Table of mean nearest-neighbour distance, shear modulus and Debye temperature for crystals of space group P-43m

For 8 crystals of space group P-43m, I ran PET-MAD-S 1.6 calculations in UPET and collected the mean nearest-neighbour distance, shear modulus and Debye temperature in the table below.

| crystal | mean nearest-neighbour distance (Å) | shear modulus (GPa) | elastic Debye temperature (K) |
|---|---|---|---|
| Ga3InSb4 | 2.6903 | 25.71 | 229 |
| AlIn3As4 | 2.5384 | 28.26 | 259 |
| Al3GaSb4 | 2.6731 | 26.41 | 260 |
| MgZn3Se4 | 2.4737 | 25.97 | 272 |
| Si5Sn3 | 2.4749 | 36.42 | 337 |
| Ga4AsN3 | 2.0553 | 80.25 | 507 |
| Ga3BP4 | 2.1602 | 66.04 | 512 |
| Si7Ge | 2.3642 | 54.11 | 537 |

- There is a tendency for the mean nearest-neighbour distance to be smaller where the shear modulus is higher.
- Compare AlIn3As4 with MgZn3Se4: at 28.26 GPa against 25.97 GPa, the shear modulus of AlIn3As4 is higher, while its mean nearest-neighbour distance of 2.5384 Å is larger than the 2.4737 Å of MgZn3Se4.
- Ga3InSb4 sits at the low end with a shear modulus of 25.71 GPa, and Ga4AsN3 at the high end with 80.25 GPa.